Listed here are 6 germanium vacancies with their maximum atomic spin moment and defect formation energy, all calculated with PBEsol using GPAW.

```
crystal,crystal structure,defect,max. spin moment of an atom (μB),defect formation energy (eV)
Si3Ge3N8,Pm,"Ge vacancy (site 1 of 3), cell of 27 atoms",0.360,9.238
Zr3Ge3N8,R3,"Ge vacancy, cell of 27 atoms",0.175,5.215
ZrGe3O8,Pmmm,"Ge vacancy (site 3 of 3), cell of 35 atoms",0.453,10.792
Si3Ge7,R3m,"Ge vacancy (site 1 of 7), cell of 29 atoms",0.011,2.138
SiGe,P3m1,"Ge vacancy (site 1 of 3), +1.5% biaxial strain in the (0001) plane, cell of 23 atoms",0.008,3.140
SiGe5N8,Pm,"Ge vacancy (site 1 of 5), cell of 27 atoms",0.370,9.326
```

The maximum atomic spin moments and defect formation energies broadly rise together: crystals with a larger maximum atomic spin moment mostly show a higher defect formation energy. Compare the Ge vacancy in Si3Ge7 with the Ge vacancy in SiGe: the maximum atomic spin moment is 0.011 μB for the Ge vacancy in Si3Ge7 and 0.008 μB for the Ge vacancy in SiGe, so larger for the Ge vacancy in Si3Ge7, whereas the defect formation energy of the Ge vacancy in Si3Ge7, 2.138 eV, is lower than that of the Ge vacancy in SiGe, 3.140 eV. The defect formation energy ranges from 2.138 eV for the Ge vacancy in Si3Ge7 to 10.792 eV for the Ge vacancy in ZrGe3O8. All defects are taken to be neutral, with energies referred to exchange of atoms with the pure elements.